Listed are 6 palladium vacancies in crystals that contain platinum together with their outward shift of the neighbours, maximum shift of a host atom and defect formation energy. The values were calculated in UPET 0.3.1 with PET-OMat-S.

```
crystal   crystal structure                        defect  mean outward shift of neighbours (Å)  max. shift of a host atom (Å)  defect formation energy (eV)
PdPtSi2              P2_1/m  Pd vacancy, cell of 31 atoms                                 −0.10                           0.25                          1.75
PdPt3Si4                 Pm  Pd vacancy, cell of 31 atoms                                 −0.10                           0.23                          1.73
PdPtSi                P-62m  Pd vacancy, cell of 26 atoms                                 −0.02                           0.09                          1.28
Pd2Pt                I4/mmm  Pd vacancy, cell of 26 atoms                                 −0.05                           0.06                          1.06
PdPt2                I4/mmm  Pd vacancy, cell of 26 atoms                                 −0.05                           0.07                          1.06
PdPt                   R-3m  Pd vacancy, cell of 31 atoms                                 −0.05                           0.06                          0.86
```

For most pairs of crystals in the table, the one with the higher defect formation energy also has the larger maximum shift of a host atom. The 3 crystals that contain silicon have a mean maximum shift of a host atom of 0.19 Å, against 0.06 Å for the remaining entries.